Point defects in crystals that contain indium: substitution energy and distance to the site's neighbours

This table collects calculated substitution energy and distance to the site's neighbours for 11 point defects in crystals that contain indium, obtained with r2SCAN in VASP.

| crystal | crystal structure | defect | substitution energy (eV) | mean distance to neighbours (Å) |
|---|---|---|---|---|
| Ga4In2Sb3P3 | Pmm2 | Sn-doped, cell of 24 atoms | 1.1 | 2.755 |
| In2TeSe | R-3m | S-doped, cell of 28 atoms | 0.1 | 2.894 |
| GaIn7As8 | Pmm2 | N-doped, cell of 32 atoms | 1.9 | 2.186 |
| InSb | zinc blende | S-doped, cell of 32 atoms | −0.3 | 2.717 |
| AlGa2InP4 | P-42m | Si-doped, cell of 32 atoms | 1.8 | 2.291 |
| InAuSb2 | P3m1 | Ga-doped, cell of 36 atoms | −0.7 | 2.699 |
| GaIn2Te3 | P-3m1 | S-doped, cell of 24 atoms | 0.0 | 2.959 |
| GaInP2 | Cm | Ru-doped, cell of 32 atoms | 1.7 | 2.288 |
| Sc2AlInN4 | Pmm2 | Sn-doped, cell of 32 atoms | 3.9 | 2.243 |
| AlIn3O6 | R3 | Hg-doped, cell of 40 atoms | 5.2 | 2.333 |
| InPd5P | P4/mmm | As-doped, cell of 28 atoms | 0.5 | 2.484 |

The distance to the site's neighbours ranges from 2.186 Å for N-doped GaIn7As8 to 2.959 Å for S-doped GaIn2Te3. Crystals with a higher substitution energy mostly have a smaller distance to the site's neighbours.

S-doped In2TeSe and Ga-doped InAuSb2 break the pattern. The substitution energy is 0.1 eV for S-doped In2TeSe and −0.7 eV for Ga-doped InAuSb2, yet the distance to the site's neighbours of S-doped In2TeSe, 2.894 Å, is larger than the 2.699 Å of Ga-doped InAuSb2. Likewise, Hg-doped AlIn3O6 has a higher substitution energy than N-doped GaIn7As8 (5.2 eV and 1.9 eV), while its distance to the site's neighbours is larger, with 2.333 Å compared with 2.186 Å. For the 3 crystals that contain aluminium, the mean distance to the site's neighbours comes to 2.289 Å. The remaining crystals have a mean of 2.623 Å. The energies listed are for neutral defects, taking the pure elements as the source and sink of atoms.